### Table of density of states near the Fermi level, Drude plasma energy, product of resistivity and mean free path and Fermi velocity: elemental crystals

The table below gives the density of states near the Fermi level, Drude plasma energy, product of resistivity and mean free path and Fermi velocity of 9 elemental crystals. All values were calculated with PBEsol in FLEUR MaX-R8.1. The calculations used structures that had first been relaxed with PBE.

```
crystal,DOS within 0.2 eV of the Fermi level (states/eV per atom),Drude plasma energy (eV),resistivity × mean free path (×10⁻¹⁶ Ω m²),mean Fermi velocity (×10⁵ m/s)
Ag (fcc),0.276,8.95,8.7,13.9
Au (fcc),0.294,8.64,8.7,13.1
Mo (bcc),0.631,8.57,6.1,7.8
Nb (bcc),1.544,9.09,4.0,5.5
Zr (fcc),1.520,6.57,5.9,4.8
La (fcc),1.946,5.32,7.9,3.9
Fe (bcc),0.972,6.61,5.5,3.9
V (bcc),1.789,8.07,3.5,3.9
Zr (hcp),1.040,3.96,13.6,3.2
```

No crystal in the table exceeds the Drude plasma energy of Nb, which is 9.09 eV, and none falls below that of Zr (hcp), which is 3.96 eV. If one sorts the crystals by Drude plasma energy, the Fermi velocity mostly increases along with it: a higher Drude plasma energy tends to come with a higher Fermi velocity.

Compare Nb with Au. The Drude plasma energy of Nb is higher (9.09 eV against 8.64 eV), while its Fermi velocity is lower (5.5 ×10⁵ m/s against 13.1 ×10⁵ m/s), contrary to the tendency. Two crystals of nearly equal Drude plasma energy, Ag at 8.95 eV and Nb at 9.09 eV, have a clearly different Fermi velocity, namely 13.9 ×10⁵ m/s and 5.5 ×10⁵ m/s.